Calculated ionisation energy and electron affinity of films that contain tin

We calculated the ionisation energy and electron affinity of 11 films that contain tin with r2SCAN in VASP 6.6.1. The results are collected in the table below. The structures used here are not relaxed with the same method. They were relaxed earlier with PBEsol.

| crystal | crystal structure | film | ionisation energy (eV) | electron affinity (eV) |
|---|---|---|---|---|
| Ba2Sn(010) | Pnma | 11.1 Å | 2.446 | 2.1 |
| SiSn(11-20) | P3m1 | 4.2 Å, H-capped | 5.129 | 2.9 |
| PbSnS2(110) | P4/mmm | 11.7 Å | 4.300 | 3.0 |
| SnPbSeS(11-20) | R3m | 4.2 Å | 4.878 | 3.3 |
| Ge3Sn(001) | C2/m | 7.2 Å, H-capped | 5.040 | 3.7 |
| SnPbTeSe(11-20) | R3m | 6.6 Å | 4.447 | 4.0 |
| GeSnTe2(010) | Cm | 6.4 Å | 4.570 | 4.2 |
| Sn7Se5S2(100) | C2/m | 8.4 Å | 4.631 | 4.6 |
| GeSnO4(100) | P-42_1m | 6.9 Å | 8.419 | 6.1 |
| Sn5S2O8(100) | – | 12 Å, S at the surface | 6.351 | 6.2 |
| SnO2(100) | rutile | 11.9 Å | 8.450 | 6.4 |

In general, the ionisation energy is higher where the electron affinity is larger, although there are exceptions. The tendency does not hold for SnPbTeSe(11-20) and SiSn(11-20). For SnPbTeSe(11-20), the electron affinity is 4.0 eV and the ionisation energy is 4.447 eV. For SiSn(11-20), they are 2.9 eV and 5.129 eV. So SnPbTeSe(11-20) has the larger electron affinity but the lower ionisation energy. Of all crystals in the table, SnO2(100) has the largest electron affinity and Ba2Sn(010) the smallest.